The values in the table were not taken from experiment but calculated with r2SCAN in VASP: they gave the formation energy and bulk modulus of 21 crystals of space group P4/nmm.

```
crystal  formation energy (eV/atom)  bulk modulus (GPa)
CsMgBi                       −0.630               17.41
RbMgBi                       −0.620               20.25
KCdBi                        −0.433               22.05
KMgSb                        −0.741               25.32
BaMgSi                       −0.476               36.71
ThBrN                        −2.333               37.21
ThPb2                        −0.304               64.72
ThBiTe                       −1.078               69.85
ThSbTe                       −1.222               73.06
In2AsP                       −0.115               76.18
ThSbSe                       −1.458               84.02
ThNCl                        −2.468               89.98
ThAs2                        −1.225               97.62
HfSiSe                       −1.103              110.95
MoO3                         −2.099              113.63
ZrAg                         −0.133              115.19
ZrSiS                        −1.364              133.22
NiSiGe                       −0.217              139.87
CoSiGe                       −0.201              153.73
NbSiAs                       −0.650              160.16
TaPd                         −0.375              221.17
```

Sorting the crystals by bulk modulus left their formation energy values in no recognisable order. The crystals BaMgSi and ThBrN had nearly the same bulk modulus, 36.71 GPa and 37.21 GPa, but clearly different formation energies, −0.476 eV/atom and −2.333 eV/atom.